Summary of band gaps for crystals that contain oxygen

This memo covers 6 crystals that contain oxygen. Their band gaps were calculated with CP2K using PBE, and the results are tabulated below. Relaxed structures from PBEsol served as the starting point for these calculations. Mean atomic mass is included for reference. It is set by the formula and is not a calculated quantity. As a rule, PBE gives band gaps smaller than the measured ones.

```json
[
  {"crystal": "Si3SnO8 (P3)", "band gap (eV)": 3.6, "mean atomic mass (u)": 27.58},
  {"crystal": "TaNb2VO10 (P4mm)", "band gap (eV)": 0.2, "mean atomic mass (u)": 41.26},
  {"crystal": "HfTi2WO8 (Cmm2)", "band gap (eV)": 0.0, "mean atomic mass (u)": 48.84},
  {"crystal": "K2BaSnO4 (C2/m)", "band gap (eV)": 1.8, "mean atomic mass (u)": 49.78},
  {"crystal": "RhIrO4 (Pmn2_1)", "band gap (eV)": 0.0, "mean atomic mass (u)": 59.85},
  {"crystal": "Ru3O (P-31c)", "band gap (eV)": 0.0, "mean atomic mass (u)": 79.80}
]
```

Broadly, band gap and mean atomic mass move in opposite directions: where the band gap is larger, the mean atomic mass is usually lower. Compare K2BaSnO4 with TaNb2VO10: band gap 1.8 eV against 0.2 eV, mean atomic mass 49.78 u against 41.26 u. Here the larger band gap comes with a higher mean atomic mass, contrary to the tendency.